## Summary of computed phonon-limited resistivity at 300 K and mean nearest-neighbour distance for crystals of space group P4/mmm that contain molybdenum

Calculations with PBEsol, carried out in the unnamed plane-wave code, gave the phonon-limited resistivity at 300 K and mean nearest-neighbour distance of 7 crystals of space group P4/mmm that contain molybdenum shown in the table.

```
crystal   resistivity from phonons at 300 K (μΩ cm)  mean nearest-neighbour distance (Å)
TaNb2Mo3                                       4.51                               2.7655
TiMoGe4                                       20.41                               2.7053
W5Mo3                                          5.47                               2.7221
WMoSi4                                        13.61                               2.5896
TiTa2Mo3                                      11.68                               2.7454
Al5RhMo2                                      66.85                               2.6909
Nb2RuMo                                       13.05                               2.7377
```

The phonon-limited resistivity at 300 K was highest for Al5RhMo2 (66.85 μΩ cm) and lowest for TaNb2Mo3 (4.51 μΩ cm). On the whole, the phonon-limited resistivity at 300 K and the mean nearest-neighbour distance moved in opposite directions: crystals whose phonon-limited resistivity at 300 K was higher mostly had a smaller mean nearest-neighbour distance. The trend was broken by TiMoGe4 and WMoSi4: although the phonon-limited resistivity at 300 K was higher for TiMoGe4 (20.41 μΩ cm) than for WMoSi4 (13.61 μΩ cm), the mean nearest-neighbour distance of TiMoGe4 was larger, at 2.7053 Å against 2.5896 Å.